### Results for films that contain tin: calculated density of states near the Fermi level and work function

Calculations with PBE+D3 in GPAW 26.7.0 provided the density of states near the Fermi level and work function of 6 films that contain tin, which are presented in the following table. The crystal structures used in these calculations had previously been relaxed with PBEsol.

```
crystal            crystal structure    film  DOS within 0.2 eV of the Fermi level (states/eV per atom)  work function (eV)
SnP3(10-11)                     R-3m  16.3 Å                                                        0.2               4.378
CuSn4(110)                      Ccce  11.1 Å                                                        0.5               4.031
SnGeSiC(11-20)                  P3m1   5.6 Å                                                        0.3               4.808
Ag3Sn(100)                      Pmmn   9.6 Å                                                        0.3               4.425
Cd2SnTeSe2(11-20)              P-3m1   6.3 Å                                                        0.4               4.463
Li2AuSn(110)                   F-43m   9.1 Å                                                        0.3               3.971
```

The highest density of states near the Fermi level in the table belongs to CuSn4(110), with 0.5 states/eV per atom. At the other end of the range lies SnP3(10-11), with 0.2 states/eV per atom. Taken across the table, density of states near the Fermi level and work function vary without any evident pattern between them.